# Electron affinity and band gap calculated for sheets that contain tin

The following table contains electron affinity and band gap for 6 sheets that contain tin. The values were calculated with VASP at the LDA level. Prior to these calculations, all structures were relaxed using PBE+D3(BJ).

| crystal | form | electron affinity (eV) | band gap (eV) |
|---|---|---|---|
| Pt2SnSe6 | 2 layers | 4.956 | 0.39 |
| Sn3Se2S4 | 2 layers | 5.541 | 1.05 |
| ZrHfSnSe6 | 2 layers | 5.702 | 0.21 |
| GeSn2Se6 | single layer | 5.673 | 0.36 |
| TiSnSe4 | 2 layers | 5.672 | 0.00 |
| SnSe2 | 2 layers | 5.612 | 0.52 |

Crystals with a larger electron affinity tend to have a smaller band gap. This tendency is not followed by Sn3Se2S4 and Pt2SnSe6. Although Sn3Se2S4 has the larger electron affinity (5.541 eV against 4.956 eV), its band gap is larger (1.05 eV against 0.39 eV). Of all entries, the electron affinity is largest for ZrHfSnSe6 (5.702 eV) and smallest for Pt2SnSe6 (4.956 eV).